### Table of density of states near the Fermi level and work function for films with (110) faces

For 19 films with (110) faces, I computed the density of states near the Fermi level and work function with GPAW 26.7.0 at the PBE level, and the results are collected in the following table. Before these calculations, I relaxed the crystal structures with PBEsol.

| crystal | crystal structure | film | DOS within 0.2 eV of the Fermi level (states/eV per atom) | work function (eV) |
|---|---|---|---|---|
| Ti(110) | fcc | 5.7 Å | 1.802 | 3.34 |
| AgSe(110) | zinc blende | 6.2 Å | 1.355 | 5.69 |
| TaRe2(110) | I4/mmm | 11.1 Å | 0.890 | 4.71 |
| AuPt(110) | – | 8 Å, Au at the surface | 0.874 | 5.45 |
| Ti2Co3Pt(110) | – | 12 Å, Pt at the surface | 0.809 | 4.88 |
| MoAs(110) | I4_1md | 4.7 Å | 0.788 | 4.80 |
| AlNi(110) | – | 8 Å, Al at the surface | 0.507 | 4.73 |
| NbAs2(110) | I4/mmm | 12.0 Å | 0.501 | 4.26 |
| AlCo(110) | CsCl type | 12.0 Å | 0.501 | 4.88 |
| TiNbSi4(110) | F222 | 8.3 Å | 0.478 | 4.18 |
| In(110) | – | 10 Å, In at the surface | 0.470 | 3.69 |
| AlAuPt2(110) | – | 8 Å, Al at the surface | 0.420 | 4.87 |
| In6Sn(110) | C2/m | 9.7 Å | 0.414 | 3.88 |
| Al(110) | fcc | 7.1 Å | 0.394 | 3.99 |
| Zn2NiPt(110) | – | 9 Å, Ni at the surface | 0.391 | 4.84 |
| CdSe(110) | rock salt | 6.0 Å | 0.347 | 4.84 |
| AlCu(110) | P4/mmm | 7.9 Å | 0.332 | 4.37 |
| HfTaC2(110) | P4/mmm | 6.8 Å | 0.267 | 3.25 |
| MoB4(110) | Immm | 10.1 Å | 0.242 | 5.04 |

- I find no clear connection between the density of states near the Fermi level and the work function of these crystals.
- The density of states near the Fermi level does not separate AlAuPt2(110) and In6Sn(110) (0.420 states/eV per atom against 0.414 states/eV per atom), but the work function does, at 4.87 eV and 3.88 eV.
- At 1.802 states/eV per atom, the density of states near the Fermi level of Ti(110) is the highest in the set. The lowest density of states near the Fermi level belongs to MoB4(110), with 0.242 states/eV per atom.